# Calculated Poisson's ratio and linear thermal expansion coefficient at 300 K of crystals that contain antimony

We ran PBEsol calculations in VASP 6.6.1 for 11 crystals that contain antimony. The table gives the resulting Poisson's ratio and linear thermal expansion coefficient at 300 K for each of them.

```
crystal             Poisson's ratio  linear thermal expansion at 300 K (×10⁻⁶/K)
AlGaIn2Sb4 (P-42m)           0.2823                                         4.39
Al2BSb3 (P3m1)               0.2697                                         5.01
KZnSb (P4/nmm)               0.2760                                        24.90
BaSrMg4Sb4 (C2/m)            0.2322                                        13.75
Mg6BiSb3 (Cm)                0.3151                                        17.34
Y2SbP (P4/mmm)               0.2426                                        11.73
Al2GaSb2P (Cm)               0.2669                                         3.85
Ga4SbP3 (P-43m)              0.2448                                         5.65
Ba2Mg4Sb3As (Cm)             0.2288                                        13.12
AlBSbP (P3m1)                0.2371                                         3.63
AlIn4Sb5 (I-4m2)             0.2904                                         3.59
```

Among these crystals, Mg6BiSb3 has the highest Poisson's ratio, at 0.3151, while Ba2Mg4Sb3As has the lowest Poisson's ratio, at 0.2288. Sorting by Poisson's ratio leaves the linear thermal expansion coefficient at 300 K without a clear pattern.